The table lists 11 crystals of space group Pmm2 that contain phosphorus with their lattice parameter a, density and band gap. All values were calculated with PBEsol in ABINIT.

| crystal | a (Å) | density (g/cm³) | band gap (eV) |
|---|---|---|---|
| GaAlP2 | 3.8642 | 3.24 | 1.437 |
| AlGaAsP | 3.9345 | 3.91 | 1.132 |
| Al2AsP | 3.9437 | 3.06 | 1.262 |
| GaBiAsP | 4.0070 | 5.88 | 0.000 |
| GaInAsP | 4.0527 | 5.03 | 0.248 |
| In4SbP2N | 4.0737 | 5.61 | 0.000 |
| AlGaSbP | 4.0899 | 4.26 | 0.239 |
| GaIn3As3P | 4.1865 | 5.33 | 0.000 |
| In4SbAsP2 | 4.3029 | 5.27 | 0.000 |
| In4BiSbP2 | 4.4052 | 5.80 | 0.000 |
| GaIn3Sb3P | 4.4163 | 5.49 | 0.000 |

As a rule, a larger band gap comes with a smaller lattice parameter a. The trend is clear but not strict. Against the trend, the lattice parameter a of AlGaSbP is larger than that of GaBiAsP, at 4.0899 Å against 4.0070 Å. This holds although the band gap of AlGaSbP is larger, at 0.239 eV against 0.000 eV.